**Table of band gaps for crystals that contain chlorine**

For 10 crystals that contain chlorine, we report the band gaps as obtained from calculations with PBE, run in CP2K. The crystal structures used here had already been relaxed with PBEsol before these calculations were run. The mean atomic mass listed here follows from the formula and is therefore independent of the calculations.

```
crystal,mean atomic mass (u),band gap (eV)
SrClF (P4/nmm),47.36,5.967
LuScPCl (R3m),71.59,0.000
CaClF (P4/nmm),31.51,5.630
Au4BN2Cl (P4/mmm),107.77,0.000
BaClF (P4/nmm),63.93,5.386
BaHCl (P4/nmm),57.93,3.219
LaLuPCl (R3m),95.08,0.000
Ru2NClF2 (Pmmm),48.27,0.000
FeCl3 (ReO3 type),40.55,0.732
Cu2AuCl3 (P-3m1),71.74,0.000
```

In the series CaClF 5.630 eV, SrClF 5.967 eV, BaClF 5.386 eV, where only one element changes as it moves down its group, the band gap does not change in one direction throughout. As a rule, though not without exceptions, the crystals whose mean atomic mass is higher are those whose band gap is smaller. One departure from this trend is BaClF: its mean atomic mass of 63.93 u is higher than that of Ru2NClF2 (48.27 u), yet its band gap, 5.386 eV, is larger than the 0.000 eV of Ru2NClF2. The mean atomic mass hardly separates SrClF (47.36 u) from Ru2NClF2 (48.27 u), while the band gap does: 5.967 eV against 0.000 eV. The 4 crystals that contain fluorine have a mean band gap of 4.246 eV, compared with 0.658 eV for the rest.

With PBE, calculated band gaps tend to come out smaller than the measured values.